Outward shift of the neighbours, defect formation energy and maximum shift of a host atom of point defects in crystals that contain antimony

Each row of the table belongs to one of 10 point defects in crystals that contain antimony and gives outward shift of the neighbours, defect formation energy and maximum shift of a host atom, calculated with SevenNet-l3i5 in SevenNet.

\begin{tabular}{lrrrrr}
\hline
crystal & crystal structure & defect & mean outward shift of neighbours (Å) & defect formation energy (eV) & max. shift of a host atom (Å) \\
\hline
Al2SbAs & P-4m2 & Sb vacancy, cell of 31 atoms & -0.55 & 2.539 & 0.66 \\
Ga8In2Sb5As5 & Cm & As vacancy (site 2 of 5), cell of 39 atoms & -0.19 & 2.214 & 0.68 \\
TaFeSb & half-Heusler & Fe vacancy, cell of 23 atoms & -0.03 & 1.917 & 0.07 \\
Sb2Se3 & – & Sb-on-Se antisite (3-fold site), sheet, cell of 35 atoms & -0.04 & 1.419 & 0.16 \\
GaInSbAs & R3m & Ga vacancy, cell of 27 atoms & -0.24 & 1.246 & 0.30 \\
GaIn2Sb3 & P3m1 & In vacancy (site 1 of 2), cell of 23 atoms & -0.34 & 1.170 & 0.38 \\
GaSb & zinc blende & Ga vacancy, cell of 31 atoms & -0.27 & 1.103 & 0.27 \\
CrSb2 & I4/mcm & Sb-on-Cr antisite, cell of 24 atoms & 0.19 & 1.020 & 0.24 \\
Sb2Te2Se & – & Sb-on-Se antisite, sheet, cell of 35 atoms & -0.02 & 0.704 & 0.17 \\
Ga2InSb2As & P3m1 & As-on-Sb antisite (next to 4 Ga), cell of 24 atoms & -0.12 & -0.243 & 0.15 \\
\hline
\end{tabular}

- At the top of the range, the As vacancy in Ga8In2Sb5As5 reaches a maximum shift of a host atom of 0.68 Å. At the bottom stands the Fe vacancy in TaFeSb with 0.07 Å.
- A tendency is clear: where the outward shift of the neighbours is larger, the maximum shift of a host atom is mostly smaller.
- The Sb-on-Cr antisite in CrSb2 runs against this: its outward shift of the neighbours is larger than that of the As-on-Sb antisite in Ga2InSb2As (0.19 Å against -0.12 Å), yet its maximum shift of a host atom, 0.24 Å, is larger than the 0.15 Å of the As-on-Sb antisite in Ga2InSb2As.
- Taking the 4 crystals that contain arsenic as one group, their mean maximum shift of a host atom is 0.45 Å, against 0.21 Å for the rest.

Neutral defects only: the energies assume that atoms are exchanged with the pure elements.